The table lists 7 crystals that contain oxygen with their formation energy and band gap. We calculated these values with PW91, using SIESTA 5.4.2.

| crystal | structure | formation energy (eV/atom) | band gap (eV) |
|---|---|---|---|
| CO2 | P3_221 | −0.761 | 6.0 |
| Li4H3ClO3 | P2_1/m | −1.751 | 4.7 |
| Pb2SO5 | C2/m | −1.304 | 3.0 |
| Y2TaSbO8 | P2 | −2.950 | 2.7 |
| Li2Al3AgO6 | C2/m | −2.436 | 2.4 |
| Ba4ZrHfPb2O12 | I4/mmm | −2.682 | 0.0 |
| Sr2HfNbO6 | I4/m | −3.211 | 0.0 |

The formation energy reaches its maximum of −0.761 eV/atom for CO2. Its minimum, −3.211 eV/atom, belongs to Sr2HfNbO6. In most cases, the crystals with a higher formation energy also have a larger band gap. An exception appears for Pb2SO5 and Li4H3ClO3. Their formation energies are −1.304 eV/atom and −1.751 eV/atom, so the formation energy of Pb2SO5 is higher. Their band gaps are 3.0 eV and 4.7 eV, so the band gap of Pb2SO5 is smaller.